Crystals of four elements: band gap, effective hole mass and effective electron mass

Below are the band gap, effective hole mass and effective electron mass of 9 crystals of four elements, all computed with PBEsol+D3 using GPAW 26.7.0. Relaxation of the structures was done earlier with r2SCAN, not with the method used here.

```
crystal,band gap (eV),hole mass (mₑ),electron mass (mₑ)
ZnBeSn2As4 (I-4),0.36,0.073,0.032
BeCd4Te3Se2 (Cm),0.54,0.188,0.075
Al3GaSb3P (Pm),0.38,0.196,0.207
ZnCdSeS (P3m1),0.67,0.288,0.096
Al3BAsP3 (Pmm2),0.78,0.309,0.374
Cs2AgSbCl6 (Fm-3m),1.19,0.394,0.345
Be2InCuS4 (I-42m),1.52,0.516,0.241
Zn2PHO5 (P-1),3.36,2.977,0.419
Ga8GeSnO16 (P-1),2.15,3.042,0.252
```

Zn2PHO5 has the largest band gap in the table, 3.36 eV, and ZnBeSn2As4 the smallest band gap, 0.36 eV. On the whole, the band gap is larger where the effective hole mass is larger. Al3GaSb3P and BeCd4Te3Se2 are an exception. With 0.196 mₑ against 0.188 mₑ, Al3GaSb3P has the larger effective hole mass, yet its band gap of 0.38 eV is smaller than the 0.54 eV of BeCd4Te3Se2.